The table below lists the density and density of states near the Fermi level of 19 crystals of space group P4/mmm that contain tungsten, calculated with PBE in VASP.

```
crystal    density (g/cm³)  DOS within 0.2 eV of the Fermi level (states/eV per atom)
IrW                  20.57                                                       0.44
Ta2W                 17.29                                                       0.93
Ta2RuW               16.30                                                       0.46
HfW                  16.13                                                       1.03
RuW                  15.77                                                       0.99
TaWC2                14.86                                                       0.41
W2SiN                12.90                                                       0.79
WMo3                 12.33                                                       0.52
TaWGe2               12.00                                                       0.79
HfWO4                11.26                                                       0.78
Ti2Ru3W              11.00                                                       0.67
TaWSi2               10.62                                                       0.68
Al5CuW2               7.95                                                       0.12
Al5RhWMo              7.12                                                       0.74
ReWO6                 6.97                                                       0.18
NbAl5CuW              6.45                                                       0.40
WSO6                  5.19                                                       0.52
Cs2WCl2F4             4.53                                                       0.94
K2WCl2F4              3.42                                                       0.91
```

At the top of the density of states near the Fermi level range sits HfW with 1.03 states/eV per atom. At the bottom is Al5CuW2 with 0.12 states/eV per atom. Across these crystals, density shows no clear dependence on density of states near the Fermi level. Ta2W and Cs2WCl2F4 have nearly the same density of states near the Fermi level (0.93 states/eV per atom and 0.94 states/eV per atom) but clearly different densities (17.29 g/cm³ and 4.53 g/cm³).